Set out below are the effective hole mass, maximum zone-centre phonon frequency without LO shift and shear modulus of 9 crystals that contain aluminium. Every value was calculated with CP2K 2026.2, using PBE.

```
crystal     structure  hole mass (mₑ)  max. phonon at Γ, no LO shift (cm⁻¹)  shear modulus (GPa)
ScAlO3            R3m             0.9                                658.18                   95
Al4AsP3           R3m             0.3                                451.69                   46
AlGa2AsP2       I-4m2             0.2                                423.48                   46
AlGa3P4         P-43m             0.2                                420.20                   48
AlGaInP3         Imm2             0.2                                418.57                   42
AlInP2          P-4m2             0.2                                397.83                   39
Al4As3P          Amm2             0.3                                391.88                   43
AlGaCu2Se4      P-3m1             0.6                                365.83                   16
Al2GaSb2As       Imm2             0.1                                335.84                   32
```

The shear modulus is highest for ScAlO3, with 95 GPa, and lowest for AlGaCu2Se4, with 16 GPa. On the whole, crystals with a higher maximum zone-centre phonon frequency without LO shift also have a higher shear modulus, though the tendency is not without exceptions. Compare Al4AsP3 with AlGa3P4: the maximum zone-centre phonon frequency without LO shift is higher for Al4AsP3 (451.69 cm⁻¹, against 420.20 cm⁻¹), whereas the shear modulus is lower (46 GPa, against 48 GPa).